**Calculated densities for crystals of space group P4mm**

For 14 crystals of space group P4mm, densities were calculated with vdW-DF-cx using SIESTA. The results are tabulated below. The mean atomic mass column follows directly from each formula and was not calculated.

```
crystal     mean atomic mass (u)  density (g/cm³)
Ta4BrN                       136            13.62
Ta4CBr                       136            13.39
In2BiSb                      140             7.89
MgPbO2                        66             6.64
Cr4Te3Se                      84             6.61
CuSnO2                        54             6.22
ZnSn3O4                       61             5.94
La2Al6AgAu                    74             5.92
ZnSnO2                        54             5.46
MgSnO2                        44             4.16
BeSnS2                        48             4.07
NaInBrCl                      63             4.05
MgSnS2                        52             3.59
MgGeO2                        32             3.57
```

In most cases, the mean atomic mass increases as the density does. The trend does not hold for CuSnO2 and NaInBrCl. With 6.22 g/cm³ against 4.05 g/cm³, the density of CuSnO2 is higher, while its mean atomic mass, 54 u against 63 u, is lower. Density is mean atomic mass over volume per atom. The atoms of NaInBrCl are heavier, but each occupies 26.0 Å³, against 14.3 Å³ in CuSnO2, so NaInBrCl is less dense. The density increases at every step down the group: MgGeO2 3.57 g/cm³, MgSnO2 4.16 g/cm³, MgPbO2 6.64 g/cm³. Ta4BrN has the highest density in the table, 13.62 g/cm³. The lowest density, 3.57 g/cm³, belongs to MgGeO2. The 3 crystals that contain bromine have a mean density of 10.35 g/cm³, the others one of 5.46 g/cm³.